We ran PBEsol calculations in Quantum ESPRESSO for 12 crystals that contain hafnium, and the table gives their formation energy and mean nearest-neighbour distance.

| crystal | structure | formation energy (eV/atom) | mean nearest-neighbour distance (Å) |
|---|---|---|---|
| HfSi5Ge3C3 | P3m1 | 0.0523 | 2.18 |
| Li2HfMoO6 | R3 | -2.5664 | 1.94 |
| Hf3Nb2WN6 | Cmmm | -1.3735 | 2.20 |
| Ba8ZrHfO12 | R-3 | -2.9380 | 2.35 |
| HfNb2VN4 | P-6m2 | -1.4151 | 2.15 |
| Sr2HfTaO6 | P4/mmm | -3.1864 | 2.18 |
| Mg2HfSnO6 | P4/mmm | -2.1309 | 2.16 |
| ZrHfAlN3 | P3m1 | -1.6460 | 2.14 |
| SrHfO3 | I4/mcm | -3.4847 | 2.17 |
| HfAl2PbO6 | R32 | -2.6399 | 1.97 |
| ZrHf2TiN4 | P2/m | -1.9326 | 2.22 |
| ZrHf7N8 | P-6m2 | -1.9274 | 2.25 |

No crystal here exceeds the formation energy of HfSi5Ge3C3, which is 0.0523 eV/atom, and none falls below that of SrHfO3, which is -3.4847 eV/atom. We see no clear relation between the mean nearest-neighbour distance and the formation energy here. Of the crystals in the table, 6 contain oxygen. Their mean formation energy is -2.8244 eV/atom, and that of the others is -1.3737 eV/atom. Whether all of these crystals can be made is not something these calculations tell us, and some are known only on paper.